Listed below are the band gap and effective hole mass of 7 crystals that contain titanium, as calculated with LDA in Quantum ESPRESSO.

| crystal | structure | band gap (eV) | hole mass (mₑ) |
|---|---|---|---|
| TiSi2C3 | P3m1 | 0.596 | 0.45 |
| Sr3ZrTi2O9 | P-3m1 | 2.205 | 1.15 |
| Sr2TiSnO6 | P4mm | 3.115 | 1.09 |
| TiSi3O8 | R3m | 4.337 | 1.45 |
| CaTiO3 | Pnma | 2.431 | 0.73 |
| ZrTiPb2O6 | Amm2 | 2.182 | 0.53 |
| TiO2 | Pbcn | 2.654 | 1.44 |

The largest effective hole mass in the table belongs to TiSi3O8, with 1.45 mₑ, and the smallest to TiSi2C3, with 0.45 mₑ. Crystals with a larger effective hole mass mostly have a larger band gap as well. This does not hold for Sr3ZrTi2O9 and Sr2TiSnO6. The effective hole mass of Sr3ZrTi2O9 is larger (1.15 mₑ against 1.09 mₑ), but its band gap of 2.205 eV is smaller than the 3.115 eV of Sr2TiSnO6. TiSi3O8 has an effective hole mass of 1.45 mₑ and TiO2 one of 1.44 mₑ, nearly the same. The band gap, however, comes out as 4.337 eV for TiSi3O8 and 2.654 eV for TiO2.